Calculated work function, density of states near the Fermi level and surface energy for films with (001) faces

Below are 13 films with (001) faces. For each, the table gives work function, density of states near the Fermi level and surface energy, calculated with PBE in Quantum ESPRESSO 7.5.

| crystal | crystal structure | film | work function (eV) | DOS within 0.2 eV of the Fermi level (states/eV per atom) | surface energy (J/m²) |
|---|---|---|---|---|---|
| LaMnSi2(001) | Cmcm | 6.0 Å | 3.5 | 0.513 | 1.31 |
| TaSi2(001) | I4/mmm | 8.2 Å | 4.1 | 0.385 | 1.89 |
| In(001) | bcc | 13.3 Å | 3.8 | 0.641 | 0.40 |
| IrMo(001) | Pmma | 9.7 Å | 5.0 | 0.942 | 2.48 |
| Au(001) | fcc | 6.2 Å | 5.2 | 0.364 | 0.91 |
| Mg2Ag5(001) | C2/m | 6.6 Å | 4.0 | 0.333 | 0.98 |
| Cu2Rh(001) | I4/mmm | 5.5 Å | 4.5 | 1.198 | 1.57 |
| W2MoSi6(001) | Immm | 9.7 Å | 4.9 | 0.512 | 2.69 |
| TiC(001) | rock salt | 13.0 Å | 4.5 | 0.135 | 1.62 |
| Hf2TiN3(001) | Immm | 18.9 Å | 3.7 | 0.503 | 2.75 |
| ZrGe(001) | Pnma | 10.8 Å | 3.8 | 0.525 | 1.32 |
| Ni3Si2Ge(001) | Pmmn | 9.5 Å | 4.1 | 0.298 | 1.32 |
| Nb3Mo4(001) | C2/m | 21.3 Å | 3.6 | 0.735 | 2.92 |

In this table, density of states near the Fermi level and work function show no clear relation. Compare W2MoSi6(001) with Hf2TiN3(001). Their density of states near the Fermi level values, 0.512 states/eV per atom and 0.503 states/eV per atom, nearly match. Their work function values, 4.9 eV and 3.7 eV, clearly do not.